We calculated the minimum direct gap, formation energy and mean nearest-neighbour distance of 10 crystals of space group P4/mmm with PBE. The runs were done in Quantum ESPRESSO. The table shows the results. Note on the mean atomic mass: it is taken from the formula. It was not calculated.

```
crystal     minimum direct gap (eV)  formation energy (eV/atom)  mean nearest-neighbour distance (Å)  mean atomic mass (u)
Ca3BN3                         0.60                       -1.09                               1.9080                  24.7
YSc2GaN4                       0.30                       -1.30                               2.1399                  38.1
Cs3Tl2Cl5                      3.72                       -1.58                               3.5097                  98.5
CaSc2HfO6                      1.79                       -2.80                               2.1348                  40.4
BaZr2PbO6                      3.37                       -2.86                               2.2734                  62.3
CaHfAl2O6                      2.96                       -2.89                               1.9830                  36.9
CaZrAl2O6                      2.42                       -2.89                               1.9871                  28.1
LuScAl2O6                      2.12                       -2.97                               1.9781                  37.0
Sr3HfTi2O9                     2.12                       -3.20                               2.1414                  45.4
SrCaF4                         6.84                       -3.92                               2.4376                  33.9
```

The largest value of the mean nearest-neighbour distance is 3.5097 Å, for Cs3Tl2Cl5. The smallest is 1.9080 Å, for Ca3BN3. The mean atomic mass and the mean nearest-neighbour distance tend to rise together. A higher mean atomic mass mostly goes with a larger mean nearest-neighbour distance. CaSc2HfO6 is an exception. Its mean atomic mass is higher than that of SrCaF4 (40.4 u against 33.9 u). But its mean nearest-neighbour distance is smaller: 2.1348 Å against 2.4376 Å.